## Calculated lattice parameter c, elastic constant C44, mean nearest-neighbour distance and formation energy of crystals of space group P4/mmm

Below are calculated values of lattice parameter c, elastic constant C44, mean nearest-neighbour distance and formation energy for 6 crystals of space group P4/mmm. All calculations used optB86b-vdW in VASP.

| crystal | c (Å) | C44 (GPa) | mean nearest-neighbour distance (Å) | formation energy (eV/atom) |
|---|---|---|---|---|
| ZrTaC2 | 4.554 | 181 | 2.28 | -0.847 |
| TaVC2 | 4.324 | 176 | 2.16 | -0.559 |
| TaMoC2 | 4.414 | 158 | 2.21 | -0.304 |
| NbIr | 3.875 | 142 | 2.80 | -0.556 |
| YScN2 | 4.697 | 139 | 2.35 | -1.979 |
| CuIr | 3.738 | 102 | 2.65 | 0.273 |

- The elastic constant C44 is highest for ZrTaC2, at 181 GPa, and lowest for CuIr, at 102 GPa.
- Crystals with a higher elastic constant C44 mostly have a smaller mean nearest-neighbour distance.
- One exception is ZrTaC2 against TaVC2: ZrTaC2 has the higher elastic constant C44 (181 GPa against 176 GPa), yet its mean nearest-neighbour distance is larger (2.28 Å against 2.16 Å).
- For the 3 crystals that contain tantalum, the mean elastic constant C44 is 172 GPa, compared with 128 GPa for the others.